Crystals of four elements, calculated effective hole mass, effective electron mass and minimum direct gap

The table lists the effective hole mass, effective electron mass and minimum direct gap of 9 crystals of four elements, calculated with rev-vdW-DF2 in VASP. Prior to these calculations, the structures were relaxed with PBE. The mean atomic mass in the table is taken from the chemical formula, not from the calculations.

```
crystal    structure  mean atomic mass (u)  hole mass (mₑ)  electron mass (mₑ)  minimum direct gap (eV)
TiSnPb2O6       P4mm                 67.70             0.6               0.550                      2.1
MgZnPbS3        Imm2                 65.51             0.3               0.334                      1.7
NaLaHf2O6      I-42m                 61.49             1.2               1.509                      4.0
ZrAl2PbO6        R32                 44.84             1.4               1.964                      2.9
YAl2In2N5         Cm                 44.25             1.5               0.223                      1.3
NaLaZr2O6      I-42m                 44.03             1.3               1.294                      3.7
Y2Sc3GaN6         Cm                 38.87             0.5               0.271                      0.8
BaZrAl2O6        R32                 37.85             1.1               0.877                      3.1
Y2Sc3AlN6         Cm                 35.31             0.5               0.243                      0.7
```

ZrAl2PbO6 shows the largest effective electron mass, 1.964 mₑ, while YAl2In2N5 shows the smallest effective electron mass, 0.223 mₑ. As a rule, though with exceptions, the crystals with a larger effective electron mass also have a larger minimum direct gap. ZrAl2PbO6 and NaLaZr2O6 run against this tendency: ZrAl2PbO6 has the larger effective electron mass (1.964 mₑ against 1.294 mₑ), yet its minimum direct gap is smaller (2.9 eV against 3.7 eV). The mean effective electron mass is 1.239 mₑ among the 5 crystals that contain oxygen and 0.268 mₑ among the others. It is not clear from such calculations that all of these crystals can be made, and some of them are purely hypothetical.